Calculated minimum direct gap, lattice parameter a and density of crystals with the wurtzite structure

The table below lists the minimum direct gap, lattice parameter a and density of 7 crystals with the wurtzite structure, all calculated with PBE+D3(BJ) in GPAW 26.7.0.

\begin{tabular}{lrrr}
\hline
crystal & minimum direct gap (eV) & a (Å) & density (g/cm³) \\
\hline
AlN & 4.178 & 3.116 & 3.2 \\
GaN & 1.716 & 3.237 & 5.8 \\
AgI & 1.364 & 4.599 & 5.6 \\
CuH & 1.479 & 2.817 & 6.9 \\
ZnS & 2.242 & 3.793 & 4.2 \\
AlSb & 1.050 & 4.332 & 4.3 \\
BN & 8.319 & 2.541 & 3.5 \\
\hline
\end{tabular}

At 8.319 eV, the minimum direct gap of BN is largest among these crystals, and at 1.050 eV, that of AlSb is smallest. In these crystals, a larger lattice parameter a generally goes along with a smaller minimum direct gap. Comparing ZnS with CuH shows a departure from the tendency: ZnS has the larger lattice parameter a (3.793 Å versus 2.817 Å) but the larger minimum direct gap (2.242 eV versus 1.479 eV).